We start with 9 films with (110) faces that contain platinum. Their mean nearest-neighbour distance and work function were calculated with PBEsol in VASP, and the table shows the results.

| crystal | crystal structure | film | mean nearest-neighbour distance (Å) | work function (eV) |
|---|---|---|---|---|
| AlNi2Pt(110) | – | 8 Å, Al at the surface | 2.49 | 4.626 |
| LuScZnPt(110) | – | 9 Å, Lu at the surface | 2.77 | 3.533 |
| AlPt(110) | P4/mmm | 9.0 Å | 2.59 | 4.870 |
| CdAgPt2Pb2(110) | – | 9 Å, Ag at the surface | 2.74 | 4.487 |
| ScTaZnPt(110) | – | 9 Å, Ta at the surface | 2.62 | 4.359 |
| Al4Ni3Pt(110) | P4/mmm | 10.2 Å | 2.46 | 4.869 |
| CoPt(110) | P4/mmm | 5.6 Å | 2.58 | 5.264 |
| Nb2PtRu(110) | P4/mmm | 4.0 Å | 2.61 | 4.440 |
| AlGaPt(110) | – | 8 Å, Ga at the surface | 2.50 | 4.551 |

At one end of the range is LuScZnPt(110), whose mean nearest-neighbour distance is largest in the table at 2.77 Å, and at the other end is Al4Ni3Pt(110), whose mean nearest-neighbour distance is smallest, at 2.46 Å. A larger work function and a smaller mean nearest-neighbour distance tend to go together in these crystals, even if not every crystal fits the pattern. One exception is worth pointing out: AlPt(110) has a larger work function than AlNi2Pt(110) (4.870 eV against 4.626 eV), but its mean nearest-neighbour distance is larger, 2.59 Å compared with 2.49 Å. We see a further exception when CoPt(110) is compared with Al4Ni3Pt(110). Here CoPt(110) has the larger work function, 5.264 eV against 4.869 eV for Al4Ni3Pt(110). Its mean nearest-neighbour distance, however, is larger: 2.58 Å for CoPt(110) and 2.46 Å for Al4Ni3Pt(110).